The lattice parameter b, band gap and volume per atom of crystals of space group P-1 that contain sulfur from calculation

Calculated values of lattice parameter b, band gap and volume per atom for 10 crystals of space group P-1 that contain sulfur are collected in the table. All calculations used rev-vdW-DF2 and were run in VASP.

| crystal | b (Å) | band gap (eV) | volume per atom (Å³) |
|---|---|---|---|
| Bi4Sb2Te3Se4S2 | 7.2656 | 0.55 | 29.7 |
| Sn3Se2S4 | 6.4862 | 0.78 | 24.2 |
| NbS3 | 6.7464 | 0.18 | 19.0 |
| PdPtSe2S2 | 5.7067 | 0.27 | 21.1 |
| Hf4TiSnS12 | 6.8452 | 0.17 | 21.7 |
| Sb6Te3Se4S2 | 7.1277 | 0.39 | 28.3 |
| Hg4Se3S | 7.8293 | 0.76 | 26.7 |
| Bi6Te3Se4S2 | 7.3320 | 0.69 | 30.3 |
| PbSnS2 | 5.9461 | 1.16 | 25.5 |
| NbS2Br2 | 6.5652 | 1.38 | 24.2 |

Ordered by volume per atom, the crystals fall roughly into the same order of lattice parameter b. The trend does not hold for PbSnS2 relative to NbS3. The volume per atom is larger for PbSnS2 (25.5 Å³) than for NbS3 (19.0 Å³), while the lattice parameter b is smaller for PbSnS2 (5.9461 Å) than for NbS3 (6.7464 Å). Averaged over the 3 crystals that contain tellurium, the lattice parameter b is 7.2418 Å, against 6.5893 Å for the rest. Among these crystals, the lattice parameter b is largest for Hg4Se3S (7.8293 Å) and smallest for PdPtSe2S2 (5.7067 Å).